# Table of minimum direct gaps for crystals that contain germanium

This table contains 15 crystals that contain germanium. Their minimum direct gaps were computed with PBEsol+D3 in GPAW. Before the present calculations, all structures had been relaxed using r2SCAN. Unlike the other columns, the mean atomic mass is derived directly from the formula rather than calculated.

| crystal | structure | mean atomic mass (u) | minimum direct gap (eV) |
|---|---|---|---|
| Hg2Ge2N3Cl3 | R3 | 69.48 | 0.3 |
| Zn3Si2GeP6 | C2 | 42.57 | 0.7 |
| Cs3AuGe4 | Pmmn | 110.78 | 1.0 |
| Cd2Ge2N3Cl3 | R3 | 51.85 | 1.0 |
| Ga8GeSnO16 | P-1 | 38.66 | 2.2 |
| Ga4GeO8 | C2/m | 36.89 | 2.3 |
| Ge3N4 | P31c | 39.13 | 2.3 |
| GeSnO4 | P321 | 42.56 | 2.4 |
| Mg3ZnGe2O8 | R-3m | 29.40 | 2.4 |
| SiGeO4 | Cmmm | 27.45 | 3.2 |
| GeC | P3m1 | 42.32 | 3.2 |
| MgCdSiGeO6 | R3 | 33.34 | 3.3 |
| GeO2 | P3_121 | 34.88 | 3.6 |
| KAlGeO4 | P31c | 28.96 | 3.9 |
| Si5GeN8 | Pm | 23.22 | 4.2 |

A higher mean atomic mass is in general accompanied by a smaller minimum direct gap. The tendency is not followed by GeSnO4 and Ga8GeSnO16. Although the mean atomic mass of GeSnO4 is higher (42.56 u against 38.66 u), its minimum direct gap is larger than that of Ga8GeSnO16 (2.4 eV against 2.2 eV). Zn3Si2GeP6 and GeC are nearly alike in mean atomic mass (42.57 u and 42.32 u) yet differ clearly in minimum direct gap (0.7 eV and 3.2 eV).